The table below lists the change in volume per atom, distance to the site's neighbours and maximum gap near the Fermi level of 10 point defects in crystals that contain sulfur, calculated with rVV10 in the unnamed code.

| crystal | crystal structure | defect | change in volume (%) | mean distance to neighbours (Å) | max. gap near the Fermi level (eV) |
|---|---|---|---|---|---|
| Sb2S3 | Pnma | Ni-doped, cell of 40 atoms | -1.0 | 2.34 | 0.403 |
| GeS2 | P4_2/nmc | Zn-doped, cell of 24 atoms | -0.8 | 2.33 | 0.757 |
| Mo4Te5S3 | Cm | 16.7% As | -0.1 | 2.58 | 0.261 |
| Bi2S2O | P4/nmm | 12.5% P | 0.4 | 2.62 | 0.683 |
| SnS | Pnma | Br-doped, +2.4% biaxial strain in the (100) plane, cell of 32 atoms | 0.8 | 3.08 | 0.996 |
| GaS | R-3m | Te-doped, cell of 52 atoms | 1.9 | 2.65 | 0.978 |
| MoS2 | P6_3/mmc | 12.5% Hf | 2.0 | 2.51 | 0.261 |
| HfS2 | CdI2 type | Sr-doped, cell of 27 atoms | 2.2 | 2.85 | 1.131 |
| BiS2 | C2/m | I-doped, cell of 36 atoms | 2.3 | 2.94 | 0.370 |
| HfS3 | P2_1/m | Te-doped, cell of 32 atoms | 2.5 | 2.88 | 0.922 |

- On the whole, the distance to the site's neighbours tends to be larger where the change in volume per atom is larger.
- This does not hold for Sr-doped HfS2 and Br-doped SnS. Although Sr-doped HfS2 has a larger change in volume per atom, 2.2 % against 0.8 %, its distance to the site's neighbours of 2.85 Å is smaller than the 3.08 Å of Br-doped SnS.
- Of all the crystals here, Br-doped SnS has the largest distance to the site's neighbours (3.08 Å), while Zn-doped GeS2 has the smallest (2.33 Å).